Here are 6 crystals that contain nitrogen, each with its Young's modulus, Poisson's ratio and volume per atom. None of these numbers is measured. They come from PET-OMAD-S+D3(BJ) calculations that I ran in UPET 0.3.1.

```
crystal            Young's modulus (GPa)  Poisson's ratio  volume per atom (Å³)
Y3Sc2InN6 (P-3m1)                 293.63           0.2338                 12.61
Sc2AlGaInN5 (Cm)                  311.67           0.2453                 10.38
Zn2SiSnN4 (Pc)                    215.49           0.2957                 11.53
YSc2N3 (I4/mmm)                   363.89           0.1849                 11.98
Sc2AlGaN4 (Cm)                    362.77           0.2309                  9.85
ScB7N8 (Cm)                       204.94           0.2776                  9.20
```

I see a general tendency for the Poisson's ratio to be lower when the Young's modulus is higher. It is a tendency, not a law. The rule does not hold for Sc2AlGaInN5 compared with Y3Sc2InN6. Its Young's modulus is higher (311.67 GPa versus 293.63 GPa), but its Poisson's ratio is higher (0.2453 versus 0.2338). The highest Poisson's ratio in the table belongs to Zn2SiSnN4, at 0.2957, and the lowest to YSc2N3, at 0.1849.